Table of surface energy and mean nearest-neighbour distance for films with (111) faces

Below are 17 films with (111) faces. We calculated their surface energy and mean nearest-neighbour distance with EAM, using LAMMPS 22 Jul 2025.

| crystal | crystal structure | film | surface energy (J/m²) | mean nearest-neighbour distance (Å) |
|---|---|---|---|---|
| Fe(111) | bcc | 10.6 Å | 2.00 | 2.452 |
| Co(111) | fcc | 8.1 Å | 2.31 | 2.463 |
| Ni(111) | fcc | 14.0 Å | 1.63 | 2.476 |
| Fe3Pt(111) | Cu3Au type | 6.4 Å | 2.09 | 2.493 |
| TaCo3(111) | Cu3Au type | 8.4 Å | 2.06 | 2.539 |
| Cu(111) | fcc | 22.7 Å | 1.18 | 2.548 |
| Fe3Pd(111) | Cu3Au type | 6.5 Å | 1.44 | 2.571 |
| Cu3Au(111) | Cu3Au type | 6.4 Å | 1.32 | 2.574 |
| PdPt3(111) | Cu3Au type | 4.6 Å | 2.03 | 2.638 |
| W(111) | bcc | 16.4 Å | 3.33 | 2.703 |
| TaAg3(111) | Cu3Au type | 4.8 Å | 0.85 | 2.704 |
| AuPt3(111) | Cu3Au type | 11.6 Å | 1.69 | 2.719 |
| NiAu3(111) | Cu3Au type | 11.5 Å | 1.04 | 2.722 |
| Ag3Au(111) | Cu3Au type | 4.8 Å | 0.93 | 2.759 |
| Al3Ag(111) | Cu3Au type | 11.6 Å | 0.95 | 2.828 |
| MgAg3(111) | Cu3Au type | 9.4 Å | 0.74 | 2.853 |
| Ag(111) | fcc | 9.4 Å | 0.62 | 2.866 |

Of all crystals in the table, W(111) has the highest surface energy (3.33 J/m²). Ag(111) has the lowest surface energy (0.62 J/m²). Crystals with a larger mean nearest-neighbour distance tend to have a lower surface energy. Not all crystals follow it. W(111) has a larger mean nearest-neighbour distance than Ni(111), 2.703 Å versus 2.476 Å. Its surface energy, however, is higher: 3.33 J/m² versus 1.63 J/m². W(111) and TaAg3(111) have almost the same mean nearest-neighbour distance, 2.703 Å and 2.704 Å. Their surface energy differs clearly: 3.33 J/m² for W(111), 0.85 J/m² for TaAg3(111).